## Crystals of space group C222_1, calculated effective hole mass, formation energy and volume per atom

In the table, 8 crystals of space group C222_1 are given with their effective hole mass, formation energy and volume per atom, which were obtained from PBEsol calculations in GPAW 26.7.0.

| crystal | hole mass (mₑ) | formation energy (eV/atom) | volume per atom (Å³) |
|---|---|---|---|
| SiCO4 | 1.930 | -1.86 | 10.163 |
| SiGeO4 | 2.542 | -2.18 | 14.464 |
| Na2ZnSnO4 | 1.276 | -1.59 | 14.935 |
| Na2ZnPbO4 | 0.985 | -1.29 | 15.595 |
| Zn5TeSeS3 | 0.368 | -0.68 | 21.368 |
| Si2Ge3Sn | 0.091 | 0.05 | 23.498 |
| Zn3Te2Se | 0.196 | -0.48 | 25.827 |
| AlIn2As3 | 0.087 | -0.28 | 26.178 |

In general, the effective hole mass is smaller where the formation energy is higher. This does not hold for every pair. Si2Ge3Sn has a higher formation energy than AlIn2As3 (0.05 eV/atom against -0.28 eV/atom), but a larger effective hole mass (0.091 mₑ against 0.087 mₑ). The 4 crystals that contain oxygen have a mean formation energy of -1.73 eV/atom, the others one of -0.35 eV/atom.